**How films that contain molybdenum compare in work function and density of states near the Fermi level**

Using CP2K 2026.2 and PBE, we calculated the work function and density of states near the Fermi level for 10 films that contain molybdenum, and the table shows the results. The atomic positions and cell shapes come from an earlier relaxation with PBEsol.

```
crystal,crystal structure,film,work function (eV),DOS within 0.2 eV of the Fermi level (states/eV per atom)
NaMoO2(11-20),R-3m,7.1 Å,2.323,0.226
WMoSi4(001),I4_1/amd,11.7 Å,4.530,0.384
WMoN2(11-20),P-6m2,5.7 Å,4.418,0.386
ScGa4Mo2(101),I4/mmm,8.2 Å,4.718,0.541
TiRuMo2N2(100),Imm2,8.3 Å,4.022,0.577
W2Mo5(0001),R-3m,12.7 Å,4.049,0.784
WMo2(010),Fmmm,6.7 Å,4.791,0.893
Ru3Mo(0001),P6_3/mmc,4.3 Å,4.814,1.127
RuMo(11-20),WC type,6.9 Å,4.171,1.147
TaMo4(0001),R-3m,4.6 Å,3.181,1.153
```

Of all the crystals here, TaMo4(0001) has the highest density of states near the Fermi level (1.153 states/eV per atom) and NaMoO2(11-20) the lowest (0.226 states/eV per atom). Sorting the crystals by density of states near the Fermi level does not bring any clear order to their work functions. Among the 3 crystals that contain ruthenium, the mean density of states near the Fermi level is 0.950 states/eV per atom. The remaining crystals average 0.624 states/eV per atom.